### How crystals of space group Immm compare in net spin moment per atom and volume per atom

Quantum ESPRESSO calculations at the PBE level supplied the net spin moment per atom and volume per atom of the 9 crystals of space group Immm collected here. No calculation is behind the mean atomic mass. The formula of each crystal determines it.

```
crystal    net moment per atom (μB)  mean atomic mass (u)  volume per atom (Å³)
Hf3V2N5                         0.3                  70.7                  10.8
Sc3FeC4                         0.1                  29.8                  11.1
Fe2Ni3                          1.5                  57.6                  11.3
ZrTi2RuO8                       0.2                  34.7                  11.3
HfMo3O8                         0.5                  49.5                  11.9
AlFeF5                          0.6                  25.4                  12.3
Ni2Pd                           0.6                  74.6                  12.5
Ni2Pt                           0.6                 104.2                  12.6
Mn2Pt                           2.6                 101.7                  14.9
```

The largest volume per atom in the table belongs to Mn2Pt, at 14.9 Å³, and the smallest volume per atom to Hf3V2N5, at 10.8 Å³. A larger net spin moment per atom generally goes with a larger volume per atom here, although individual crystals may not follow it. One pair that goes against it is Fe2Ni3 and AlFeF5. Although Fe2Ni3 has the larger net spin moment per atom, 1.5 μB compared with 0.6 μB, its volume per atom of 11.3 Å³ is smaller than the 12.3 Å³ of AlFeF5.